## Calculated transverse speed of sound and mean nearest-neighbour distance of crystals of space group P4/mmm

Using UPET 0.3.1 with PET-OMAD-S, the transverse speed of sound and mean nearest-neighbour distance were calculated for 8 crystals of space group P4/mmm, and the table below gives the values.

```
crystal,transverse speed of sound (km/s),mean nearest-neighbour distance (Å)
CaLa,1.248,3.5984
LaY,1.364,3.4815
CaGe2Sn,1.995,3.0852
ZrTi,1.772,2.9592
WMo,2.663,2.7192
ScAlIr2,2.809,2.6736
ScAlRh2,3.130,2.6634
Pt8Si3Ge,1.867,2.4659
```

Of all the entries, CaLa reaches the largest mean nearest-neighbour distance and Pt8Si3Ge the smallest mean nearest-neighbour distance, at 3.5984 Å and 2.4659 Å respectively. A tendency can be seen for the transverse speed of sound to be lower in crystals whose mean nearest-neighbour distance is larger. WMo and Pt8Si3Ge run against this tendency: the mean nearest-neighbour distance of WMo is larger (2.7192 Å against 2.4659 Å), yet its transverse speed of sound is higher (2.663 km/s against 1.867 km/s).